For 12 crystals that contain copper, the table gives the volume per atom, band gap and density as calculated with r2SCAN+D3(BJ)-ATM in the unnamed plane-wave code.

| crystal | volume per atom (Å³) | band gap (eV) | density (g/cm³) |
|---|---|---|---|
| CuIrW2 (Pmm2) | 14.28 | 0.0 | 18.12 |
| CuS (P6_3mc) | 17.04 | 0.0 | 4.66 |
| GaTlCu2S4 (I-42m) | 20.10 | 0.0 | 5.47 |
| InCu2Ag (P-6m2) | 17.50 | 0.0 | 8.30 |
| Cu3Sn (P6_3/mmc) | 13.88 | 0.0 | 9.25 |
| Cu3N (ReO3 type) | 13.44 | 0.2 | 6.32 |
| Na2LiCuSe2 (P-6m2) | 19.35 | 0.8 | 3.93 |
| KNaY4Cu2S8 (Amm2) | 21.85 | 1.1 | 3.81 |
| KY2CuS4 (Cmcm) | 22.41 | 1.2 | 3.79 |
| Sr2ZnCu2S2O2 (I4/mmm) | 15.50 | 1.3 | 5.52 |
| CuHClF (R3m) | 16.90 | 1.5 | 2.92 |
| Na3CuI4 (R-3m) | 29.88 | 2.3 | 4.45 |

The table shows a tendency for density to fall where band gap rises. Compare Cu3N with CuS: Cu3N has the larger band gap, 0.2 eV against 0.0 eV, while its density of 6.32 g/cm³ is higher than the 4.66 g/cm³ of CuS. A further case is Sr2ZnCu2S2O2, which has a larger band gap than Na2LiCuSe2 (1.3 eV and 0.8 eV) but a density that is higher than the one for Na2LiCuSe2 (5.52 g/cm³ versus 3.93 g/cm³). For the 3 crystals that contain sodium, the mean band gap is 1.4 eV. For all others it is 0.5 eV.